### Computed electron affinity and minimum direct gap for a set of films with (11-20) faces

For 15 films with (11-20) faces, the electron affinity and minimum direct gap were calculated with revPBE, using GPAW. The results are given in the table below. Before these calculations, the structures were relaxed with PBE.

| crystal | crystal structure | film | electron affinity (eV) | minimum direct gap (eV) |
|---|---|---|---|---|
| CaClF(11-20) | P6_3/mmc | 3.9 Å | 2.408 | 5.559 |
| KNaCl2(11-20) | R-3m | 4.3 Å | 1.529 | 4.509 |
| BN(11-20) | wurtzite | 6.4 Å | 2.685 | 4.053 |
| BeTe(11-20) | wurtzite | 14.0 Å | 1.929 | 3.489 |
| MgZnO2(11-20) | P3m1 | 8.2 Å | 3.402 | 2.178 |
| CdS(11-20) | wurtzite | 6.3 Å | 3.937 | 2.113 |
| NaBiSeS(11-20) | R3m | 8.3 Å | 3.013 | 1.947 |
| GaAlSb2(11-20) | R3m | 4.4 Å | 3.453 | 1.517 |
| AlGaSbP(11-20) | P3m1 | 8.3 Å | 3.754 | 1.249 |
| TiSiC2(11-20) | P3m1 | 8.0 Å | 3.468 | 0.876 |
| AlIn2As3(11-20) | P3m1 | 6.4 Å | 4.438 | 0.795 |
| GaInSbAs(11-20) | R3m | 8.8 Å | 3.891 | 0.775 |
| GaInAsN(11-20) | P3m1 | 7.4 Å | 4.168 | 0.569 |
| AlGaAsN(11-20) | R3m | 5.3 Å | 4.067 | 0.568 |
| Zr2Rh2BiSb(11-20) | R3m | 9.0 Å | 3.617 | 0.247 |

In most cases, a larger minimum direct gap goes together with a smaller electron affinity. One exception: CdS(11-20) has a larger minimum direct gap than TiSiC2(11-20) (2.113 eV against 0.876 eV), while the electron affinity of CdS(11-20) is larger (3.937 eV against 3.468 eV). The 4 crystals that contain arsenic have a mean electron affinity of 4.141 eV. For the others, the mean is 3.018 eV. At the upper end of the electron affinity values is AlIn2As3(11-20), with 4.438 eV. At the lower end is KNaCl2(11-20), with 1.529 eV.